### A table of outward shift of the neighbours, defect formation energy, gap between filled and empty levels and maximum shift of a host atom for point defects in crystals that contain gallium

The table below gives the outward shift of the neighbours, defect formation energy, gap between filled and empty levels and maximum shift of a host atom for 11 point defects in crystals that contain gallium. All numbers come from PBEsol calculations run in VASP 6.6.1.

| crystal | crystal structure | defect | mean outward shift of neighbours (Å) | defect formation energy (eV) | gap between filled and empty levels (eV) | max. shift of a host atom (Å) |
|---|---|---|---|---|---|---|
| InGaZnO4 | R3m | In vacancy, cell of 27 atoms | 0.21 | 8.7 | 0.00 | 0.3 |
| GaIn3N4 | P3m1 | In vacancy (site 1 of 6), cell of 47 atoms | 0.15 | 6.4 | 0.00 | 0.2 |
| GaInP2 | R3m | P-on-In antisite, cell of 28 atoms | -0.11 | 1.7 | 0.33 | 0.2 |
| GaAl3N4 | Pm | Ga-on-Al antisite (site 1 of 3), cell of 32 atoms | 0.05 | 1.8 | 3.39 | 0.1 |
| GaAlN2 | P4/mmm | N vacancy (next to 2 Al and 4 Ga), +0.8% biaxial strain in the (001) plane, cell of 31 atoms | 0.01 | 3.7 | 0.00 | 0.1 |
| AlGa6As7 | R3m | Al-on-Ga antisite (site 1 of 6), cell of 42 atoms | 0.00 | -0.2 | 0.60 | 0.0 |
| Al7GaN8 | Cm | N vacancy (site 5 of 8), cell of 31 atoms | -0.04 | 5.9 | 0.00 | 0.1 |
| AlGaIn2P4 | P3m1 | Al-on-In antisite (site 1 of 2), cell of 32 atoms | -0.13 | -0.8 | 0.85 | 0.1 |
| Al2Ga3P5 | R3m | Al-on-Ga antisite (site 1 of 3), cell of 30 atoms | 0.01 | -0.3 | 1.38 | 0.0 |
| Al2Ga2AsP3 | Amm2 | P-on-As antisite, cell of 32 atoms | -0.06 | -0.3 | 1.30 | 0.1 |
| Ga3SbP2 | I-4m2 | Ga-on-P antisite, cell of 30 atoms | 0.05 | 1.8 | 0.00 | 0.1 |

Of all crystals in the table, the In vacancy in InGaZnO4 has the largest outward shift of the neighbours, at 0.21 Å. The Al-on-In antisite in AlGaIn2P4 has the smallest outward shift of the neighbours, at -0.13 Å. Crystals with a higher defect formation energy tend to have a larger outward shift of the neighbours as well. This is a general trend and not a strict rule. One exception can be seen when the P-on-In antisite in GaInP2 is compared with the Al-on-Ga antisite in Al2Ga3P5. The P-on-In antisite in GaInP2 has the higher defect formation energy, 1.7 eV against -0.3 eV. But its outward shift of the neighbours is smaller, -0.11 Å against 0.01 Å. The 5 crystals that contain phosphorus have a mean outward shift of the neighbours of -0.05 Å. The other crystals have a mean outward shift of the neighbours of 0.06 Å. The defect energies assume exchange of atoms with the pure elements. The defects themselves are neutral.